### On the ionisation energy, electron affinity and band gap of films that contain hydrogen

For 16 films that contain hydrogen, the ionisation energy, electron affinity and band gap were computed with GPAW 26.7.0 using r2SCAN. The values are collected in the table below.

```
crystal         crystal structure                              film  ionisation energy (eV)  electron affinity (eV)  band gap (eV)
NaH(001)                rock salt                            16.8 Å                    4.41                   0.601           3.81
K2HBrO(100)                P2_1/m                             6.3 Å                    4.71                   0.717           3.99
KHF2(100)                  I4/mcm                            13.7 Å                    8.66                   0.838           7.82
SrH2(001)                    Pnma                            14.4 Å                    4.57                   0.992           3.57
H4BrN(110)                  P-43m                            14.0 Å                    5.84                   1.445           4.40
Li4PH(001)                 I4_1/a                             6.0 Å                    3.50                   1.544           1.95
SrCaOsH6(110)               F-43m                            10.4 Å                    4.05                   1.739           2.31
BaH2(100)                    Pnma                            16.6 Å                    5.00                   1.772           3.23
NaHS(010)                  P2_1/m                             9.0 Å                    5.67                   1.860           3.81
NaLiSiH6(110)               F-43m                             7.5 Å                    4.83                   2.649           2.18
SrGaSiH(11-20)               P3m1                             4.2 Å                    3.93                   3.122           0.81
Ca3H2I4(100)               I4/mmm                            13.4 Å                    6.38                   3.373           3.01
Si2Ge2H(0001)                   –  13 Å, H-capped, H at the surface                    4.49                   3.559           0.93
CaGaGeH(11-20)               P3m1                            10.4 Å                    4.26                   3.600           0.66
Ge4H(0001)                      –  13 Å, H-capped, H at the surface                    4.58                   4.289           0.29
InHO2(100)                 Pmn2_1                            10.0 Å                    6.72                   4.537           2.18
```

The band gap ranges from 0.29 eV for Ge4H(0001) to 7.82 eV for KHF2(100). The table shows a general tendency for the band gap to decrease with increasing electron affinity, even if individual crystals depart from it. A comparison of Ca3H2I4(100) with Li4PH(001) runs the other way. With 3.373 eV against 1.544 eV, the electron affinity of Ca3H2I4(100) is larger, while its band gap, 3.01 eV against 1.95 eV, is larger.